# Films with (010) faces: work function and density of states near the Fermi level

We report here the work function and density of states near the Fermi level of 11 films with (010) faces. Each value comes from an rSCAN calculation run in GPAW. These calculations start from structures that had previously been relaxed with PBE.

| crystal | crystal structure | film | work function (eV) | DOS within 0.2 eV of the Fermi level (states/eV per atom) |
|---|---|---|---|---|
| WMo3Si8(010) | Immm | 11.8 Å | 4.63 | 0.27 |
| CoCuSi2(010) | Pmn2_1 | 10.4 Å | 4.86 | 0.36 |
| TiTaSi4(010) | P2_1/m | 7.2 Å | 4.48 | 0.38 |
| ZrSi(010) | – | 8 Å, Si at the surface | 3.62 | 0.43 |
| Pt2SiGe(010) | P2_1/m | 5.5 Å | 4.91 | 0.45 |
| PtGe2(010) | Pnnm | 9.4 Å | 4.76 | 0.54 |
| TaNbW2(010) | – | 9 Å, Nb at the surface | 4.82 | 0.75 |
| TaW(010) | – | 9 Å, Ta at the surface | 4.95 | 0.77 |
| W5Mo(010) | Cmmm | 6.8 Å | 4.98 | 0.85 |
| ReW(010) | – | 9 Å, Re at the surface | 5.14 | 1.00 |
| RuReW2(010) | – | 9 Å, Ru at the surface | 5.09 | 1.20 |

At the upper end of the work function column stands ReW(010) with 5.14 eV. At the lower end stands ZrSi(010) with 3.62 eV. When the crystals are compared pairwise, the one with the higher density of states near the Fermi level mostly has the larger work function too.

An exception is found in ZrSi(010) and WMo3Si8(010). The density of states near the Fermi level is 0.43 states/eV per atom for ZrSi(010) and 0.27 states/eV per atom for WMo3Si8(010), so ZrSi(010) has the higher density of states near the Fermi level, while its work function, 3.62 eV, is smaller than that of WMo3Si8(010), 4.63 eV. Among the entries, 5 contain silicon. Their mean work function is 4.50 eV, compared with 4.96 eV for the rest.